Survey of films with (110) faces with respect to electron affinity and minimum direct gap

For 8 films with (110) faces, the electron affinity and minimum direct gap were calculated with PBEsol+D3(BJ) using GPAW. The results are collected in the following table. Prior to these calculations, all structures were relaxed with PBEsol.

```json
[
  {"crystal": "Na2HF(110)", "crystal structure": "P4/mmm", "film": "4.7 Å", "electron affinity (eV)": 0.718, "minimum direct gap (eV)": 4.16},
  {"crystal": "Na4H3F(110)", "crystal structure": "P4/mmm", "film": "4.7 Å", "electron affinity (eV)": 0.947, "minimum direct gap (eV)": 3.32},
  {"crystal": "SiO2(110)", "crystal structure": "C222_1", "film": "4.3 Å", "electron affinity (eV)": 2.279, "minimum direct gap (eV)": 5.86},
  {"crystal": "InAs(110)", "crystal structure": "zinc blende", "film": "10.8 Å", "electron affinity (eV)": 4.104, "minimum direct gap (eV)": 0.70},
  {"crystal": "GaN(110)", "crystal structure": "zinc blende", "film": "6.4 Å", "electron affinity (eV)": 4.164, "minimum direct gap (eV)": 1.86},
  {"crystal": "MgSiAs2(110)", "crystal structure": "I-42d", "film": "4.2 Å", "electron affinity (eV)": 4.258, "minimum direct gap (eV)": 1.24},
  {"crystal": "MgCdSe2(110)", "crystal structure": "Pmn2_1", "film": "7.6 Å", "electron affinity (eV)": 4.494, "minimum direct gap (eV)": 1.14},
  {"crystal": "Sr2InPO6(110)", "crystal structure": "Fm-3m", "film": "10.9 Å", "electron affinity (eV)": 4.982, "minimum direct gap (eV)": 0.28}
]
```

- As a rule, the crystals whose minimum direct gap is larger are those whose electron affinity is smaller. The tendency is not without exceptions.
- One departure from the trend concerns MgSiAs2(110) and InAs(110). With a minimum direct gap of 1.24 eV, MgSiAs2(110) lies above InAs(110) at 0.70 eV, but its electron affinity, 4.258 eV, is larger than that of InAs(110), 4.104 eV.
- The electron affinity ranges from 0.718 eV for Na2HF(110) to 4.982 eV for Sr2InPO6(110).